What follows is a table of density and mean nearest-neighbour distance for 13 crystals of space group P-6m2, computed with MACE-MPA-0 in MACE 0.3.16. Keep in mind that the mean atomic mass is simply worked out from the formula.

\begin{tabular}{lrrr}
\hline
crystal & density (g/cm³) & mean nearest-neighbour distance (Å) & mean atomic mass (u) \\
\hline
FeBC & 5.389 & 1.868 & 26.2 \\
Al3InC3 & 4.026 & 2.020 & 33.1 \\
Na2NbAgO4 & 4.435 & 2.078 & 38.8 \\
Ti4TeS3 & 5.326 & 2.521 & 51.9 \\
Y2Be3As4 & 4.225 & 2.342 & 56.1 \\
FeNi3 & 8.624 & 2.503 & 58.0 \\
ZrTiInN & 6.960 & 2.386 & 67.0 \\
HfNbCN & 9.078 & 2.157 & 74.4 \\
Ti4HgPbC2 & 8.421 & 2.361 & 77.9 \\
Ta2CN & 14.287 & 2.251 & 97.0 \\
LiIn7 & 6.490 & 3.215 & 101.3 \\
Cd2TeSe & 6.778 & 2.946 & 107.8 \\
Pt7Si4 & 13.950 & 2.450 & 134.4 \\
\hline
\end{tabular}

For Al3InC3 the density is 4.026 g/cm³, the lowest in the set, whereas Ta2CN reaches 14.287 g/cm³, the highest. By and large, the density is higher for crystals whose mean atomic mass is higher.

LiIn7 goes against this: its mean atomic mass is higher than that of FeNi3 (101.3 u against 58.0 u), yet its density is lower, 6.490 g/cm³ against 8.624 g/cm³. Density is mean atomic mass over volume per atom. For LiIn7 the volume per atom is 25.93 Å³, for FeNi3 it is 11.16 Å³, and this difference is large enough that LiIn7 comes out less dense despite its heavier atoms. One more exception concerns Cd2TeSe and HfNbCN. The mean atomic mass is 107.8 u for Cd2TeSe and 74.4 u for HfNbCN, so the mean atomic mass of Cd2TeSe is higher. Even so, Cd2TeSe ends up with a density of 6.778 g/cm³, which is lower than the 9.078 g/cm³ of HfNbCN. It may look odd that Cd2TeSe is less dense than HfNbCN when its atoms are heavier. The explanation is the room they take up, 26.42 Å³ per atom against 13.60 Å³, and density is the mass divided by exactly that volume. If you take the 3 crystals that contain nitrogen, their density averages 10.108 g/cm³, while the rest come to 6.766 g/cm³.